## Elemental crystals: degree of spin polarisation near the Fermi level and net spin moment per atom

For 8 elemental crystals I have computed the degree of spin polarisation near the Fermi level and net spin moment per atom with r2SCAN, using Quantum ESPRESSO. The results are collected in the table below. The crystal structures used here had previously been relaxed with PBE.

| crystal | structure | degree of spin polarisation (%) | net moment per atom (μB) |
|---|---|---|---|
| Fe | fcc | 65 | 2.72 |
| Fe | bcc | 66 | 2.71 |
| Mn | bcc | 11 | 2.52 |
| Co | bcc | 73 | 1.98 |
| Co | fcc | 62 | 1.85 |
| Co | hcp | 69 | 1.80 |
| Ni | hcp | 86 | 0.73 |
| Ni | bcc | 80 | 0.65 |

Looking down the table, I see that the crystals with a higher degree of spin polarisation near the Fermi level mostly show a smaller net spin moment per atom. Consider Fe (fcc) and Mn. The degree of spin polarisation near the Fermi level is 65 % for Fe (fcc) and 11 % for Mn, so Fe (fcc) has the higher degree of spin polarisation near the Fermi level. Its net spin moment per atom, however, is larger: 2.72 μB, as against 2.52 μB. The highest degree of spin polarisation near the Fermi level in the table belongs to Ni (hcp) and the lowest to Mn.